# Crystals of space group I-42d that contain tellurium: minimum direct gaps

Below you will find 9 crystals of space group I-42d that contain tellurium. Their minimum direct gaps were computed with GLLB-SC in GPAW. We did not relax the structures with the same method. They had already been relaxed with PBEsol. The mean atomic mass in the table is not a calculated result. It follows directly from the formula.

<table>
<tr><th>crystal</th><th>minimum direct gap (eV)</th><th>mean atomic mass (u)</th></tr>
<tr><td>LiAlTe2</td><td>3.949</td><td>72.28</td></tr>
<tr><td>LiGaTe2</td><td>2.934</td><td>82.97</td></tr>
<tr><td>MgCdTe2</td><td>2.921</td><td>97.98</td></tr>
<tr><td>AlCuTe2</td><td>2.452</td><td>86.43</td></tr>
<tr><td>AlAgTe2</td><td>2.281</td><td>97.51</td></tr>
<tr><td>ZnCdTe2</td><td>1.699</td><td>108.25</td></tr>
<tr><td>GaCuTe2</td><td>1.015</td><td>97.12</td></tr>
<tr><td>GaAgTe2</td><td>0.824</td><td>108.20</td></tr>
<tr><td>InCuTe2</td><td>0.680</td><td>108.39</td></tr>
</table>

If you compare pairs of crystals, the one with the higher mean atomic mass mostly has the smaller minimum direct gap. An example that breaks the pattern: MgCdTe2 (mean atomic mass 97.98 u, minimum direct gap 2.921 eV) and GaCuTe2 (mean atomic mass 97.12 u, minimum direct gap 1.015 eV). Although the mean atomic mass of MgCdTe2 is higher, its minimum direct gap is larger.

Here is a clean group trend in minimum direct gap, decreasing at every step: AlCuTe2 2.452 eV, GaCuTe2 1.015 eV, InCuTe2 0.680 eV. The 3 crystals that contain aluminium have a mean minimum direct gap of 2.894 eV. For the others the mean is 1.679 eV. MgCdTe2 and GaCuTe2 have nearly the same mean atomic mass (97.98 u and 97.12 u), but their minimum direct gap differs clearly: 2.921 eV against 1.015 eV.